For 8 crystals that contain zinc, the band gaps were calculated with AM05 using VASP. The values are given below. The crystal structures had been relaxed beforehand with PBE, a different method from the one used here. No calculation is needed for the mean atomic mass, which is fixed by the formula of each crystal.

| crystal | mean atomic mass (u) | band gap (eV) |
|---|---|---|
| ZnCuTe2 (Pmc2_1) | 96.0 | 0.00 |
| Mn2ZnPd (P4/mmm) | 70.4 | 0.00 |
| TiZnNiCu (P4mm) | 58.9 | 0.00 |
| ZnGeN2 (R3m) | 41.5 | 0.00 |
| Mg3Zn3Cd2O8 (P3m1) | 38.9 | 0.69 |
| YZnAsO (P4/nmm) | 61.3 | 1.15 |
| Mg3ZnCd2O6 (C2/m) | 38.3 | 1.37 |
| Mg2ZnGeO4 (R3m) | 31.3 | 1.65 |

- Band gap and mean atomic mass run roughly against each other: the crystals with a larger band gap mostly have a lower mean atomic mass.
- An exception is found for YZnAsO and ZnGeN2: YZnAsO has the larger band gap of the two (1.15 eV against 0.00 eV), yet its mean atomic mass is higher (61.3 u against 41.5 u).
- Averaged over the 4 crystals that contain oxygen, the band gap comes to 1.21 eV, while the other crystals give a mean of 0.00 eV.